Using PBE in GPAW, we calculated the density of states near the Fermi level and defect formation energy of 16 point defects in crystals that contain boron, which the table below summarizes.

\begin{tabular}{lrrrr}
\hline
crystal & crystal structure & defect & DOS within 0.4 eV of the Fermi level (states/eV per atom) & defect formation energy (eV) \\
\hline
Fe2Co21B6 & Fm-3m & B vacancy, cell of 28 atoms & 1.10 & 1.77 \\
Ti6Si2B & P-62m & Ti vacancy (14-fold site), cell of 26 atoms & 0.90 & 3.70 \\
ScRh3B & Pm-3m & Sc vacancy, cell of 39 atoms & 0.68 & 5.62 \\
LaAl2Ru2B & P4/mmm & Ru-on-Al antisite, cell of 24 atoms & 0.56 & 2.28 \\
ScNbB2 & Pmc2\_1 & Sc-on-Nb antisite, cell of 32 atoms & 0.54 & 0.51 \\
AlFe2B2 & Cmmm & Al vacancy, cell of 24 atoms & 0.47 & 2.28 \\
NiB & Cmcm & Ni vacancy, cell of 23 atoms & 0.34 & 1.20 \\
ZrTaB2 & R-3m & Ta interstitial, cell of 29 atoms & 0.31 & 4.19 \\
TaWB2 & R-3m & C interstitial, cell of 29 atoms & 0.30 & 2.12 \\
ScVB4 & Pmmm & B vacancy (site 1 of 2), cell of 23 atoms & 0.30 & 3.25 \\
W3MoB8 & P3m1 & W vacancy (site 2 of 3), cell of 47 atoms & 0.28 & 2.28 \\
WB2 & P6\_3/mmc & W vacancy, cell of 47 atoms & 0.27 & 1.07 \\
NbWB4 & P-6m2 & B vacancy (site 2 of 6), cell of 47 atoms & 0.27 & 2.88 \\
HfB2 & P6/mmm & Hf vacancy, cell of 23 atoms & 0.17 & 2.31 \\
ZrB2 & P6/mmm & B interstitial, cell of 25 atoms & 0.15 & 7.72 \\
AlInB2P4 & R3m & P vacancy (next to 1 Al and 3 B), cell of 31 atoms & 0.13 & 2.90 \\
\hline
\end{tabular}

In this table, the defect formation energy and the density of states near the Fermi level vary largely independently of each other. The highest density of states near the Fermi level in the set belongs to the B vacancy in Fe2Co21B6, at 1.10 states/eV per atom, while the P vacancy in AlInB2P4 has the lowest density of states near the Fermi level, at 0.13 states/eV per atom.